Substitution energy and density of states near the Fermi level of platinum-doped crystals

For 9 platinum-doped crystals, the table reports the substitution energy and density of states near the Fermi level, computed at the LDA level in VASP.

| crystal | crystal structure | defect | substitution energy (eV) | DOS within 0.4 eV of the Fermi level (states/eV per atom) |
|---|---|---|---|---|
| CoNi3Si8 | C2/m | Pt-doped, cell of 36 atoms | 0.1 | 0.2 |
| Co3NiSi8 | Pmmm | Pt-doped, cell of 24 atoms | 0.4 | 0.2 |
| CoPdIr2Si8 | Cmmm | Pt-doped, cell of 24 atoms | 0.0 | 0.2 |
| Ga2Cu | P4/mmm | Pt-doped, cell of 24 atoms | −1.2 | 0.3 |
| Ga4CuRu | Pmmm | Pt-doped, cell of 24 atoms | −0.9 | 0.3 |
| Al6CuAg | P4/mmm | Pt-doped, cell of 32 atoms | −1.8 | 0.4 |
| Al10CoMo | R-3 | Pt-doped, cell of 48 atoms | −0.7 | 0.5 |
| VMnO4 | Cmmm | Pt-doped, cell of 24 atoms | 3.4 | 0.5 |
| Fe7Co | Im-3m | Pt-doped, cell of 32 atoms | 0.2 | 1.1 |

No systematic connection between the density of states near the Fermi level and the substitution energy is apparent in these data. The defects are neutral, and their energies are for atoms exchanged with the pure elements.